**Calculated surface energy, maximum atomic spin moment and work function of films with (11-20) faces**

We look at 6 films with (11-20) faces in this table. The columns hold the surface energy, maximum atomic spin moment and work function. Every value was calculated with Quantum ESPRESSO using PBE.

```
crystal,crystal structure,film,surface energy (J/m²),max. spin moment of an atom (μB),work function (eV)
FePd(11-20),R-3m,6.8 Å,1.68,3.110,4.418
MnCrTe2(11-20),R3m,8.9 Å,0.27,4.144,4.769
MgFeB4(11-20),P6/mmm,7.5 Å,1.80,2.127,4.277
CrSb(11-20),NiAs type,4.0 Å,0.72,3.160,5.100
Ni(11-20),hcp,3.7 Å,2.23,0.840,4.473
MnCoGe(11-20),P6_3/mmc,6.1 Å,1.62,3.062,4.649
```

Now compare maximum atomic spin moment and surface energy. Crystals with a larger maximum atomic spin moment mostly have a lower surface energy. This is a tendency, not a strict rule. Here is a case that breaks the rule. FePd(11-20) has a maximum atomic spin moment of 3.110 μB, MnCoGe(11-20) one of 3.062 μB. So the maximum atomic spin moment is larger for FePd(11-20). Its surface energy is 1.68 J/m², though, and that is higher than 1.62 J/m² for MnCoGe(11-20). Compare FePd(11-20) and CrSb(11-20). Their maximum atomic spin moment is nearly the same: 3.110 μB and 3.160 μB. Their surface energy is clearly not: 1.68 J/m² and 0.72 J/m².